**Results for crystals of space group Pmmm: mean nearest-neighbour distance and formation energy**

For 13 crystals of space group Pmmm, the table reports the mean nearest-neighbour distance and formation energy as calculated with PET-OMAD-S in UPET.

```
crystal     mean nearest-neighbour distance (Å)  formation energy (eV/atom)
Ti2Nb2CN3                                2.1413                     -1.4161
SrCaSbI                                  3.1608                     -1.2862
LiLaSnP2                                 2.6755                     -0.7432
YTaB4                                    2.0260                     -0.7361
Zr2TiTaSi4                               2.6193                     -0.5280
ZrNbSiGe                                 2.6403                     -0.4779
Ti3Al5                                   2.7418                     -0.4111
V2SiGe                                   2.4887                     -0.2586
Na6GeTe                                  2.9214                     -0.2430
TiTaMo2                                  2.7037                     -0.0797
Na6CS                                    2.5880                      0.1615
Na6TeC                                   2.6480                      0.2621
Na3Cu3AsN                                2.2103                      0.3327
```

The formation energy and the mean nearest-neighbour distance show no clear relation in this table.